### Crystals that contain sulfur and their density, band gap and mean nearest-neighbour distance

Below are 12 crystals that contain sulfur. The columns give their density, band gap and mean nearest-neighbour distance. These values come from revPBE+D3 calculations in GPAW. The mean atomic mass does not come from the calculations. The formula fixes it.

```
crystal,structure,density (g/cm³),mean atomic mass (u),band gap (eV),mean nearest-neighbour distance (Å)
AgBiS2,R-3m,7.10,95.2,0.58,2.803
AgAsS2,R-3m,5.42,61.7,0.26,2.630
Hg2TeS,P3m1,7.78,140.2,0.00,2.619
Cd2TeS,P3m1,5.46,96.1,0.21,2.599
Hg4SeS3,P3m1,7.72,122.2,0.00,2.560
In2S3,R-3c,4.83,65.2,0.50,2.559
Cd4SeS3,P3m1,5.08,78.1,1.00,2.538
GaSBr,Pmmn,4.34,60.6,1.48,2.476
Ga2SeS,P6_3mc,4.41,62.6,1.01,2.424
Zn2SeS,P3m1,4.84,60.4,1.72,2.350
Zn4SeS3,P3m1,4.53,54.6,1.84,2.335
ZnS,wurtzite,4.20,48.7,2.41,2.320
```

The series Zn4SeS3 1.84 eV, Cd4SeS3 1.00 eV, Hg4SeS3 0.00 eV replaces one element by the next in its group. Each step lowers the band gap. The band gap mostly falls as the mean atomic mass grows. A few crystals may break this pattern. Cd4SeS3 and AgAsS2 go against this tendency. Cd4SeS3 has the higher mean atomic mass, 78.1 u against 61.7 u. Yet its band gap is larger, 1.00 eV against 0.26 eV. AgAsS2 has a mean atomic mass of 61.7 u, and GaSBr one of 60.6 u. These are nearly equal. The band gap is 0.26 eV for AgAsS2 but 1.48 eV for GaSBr.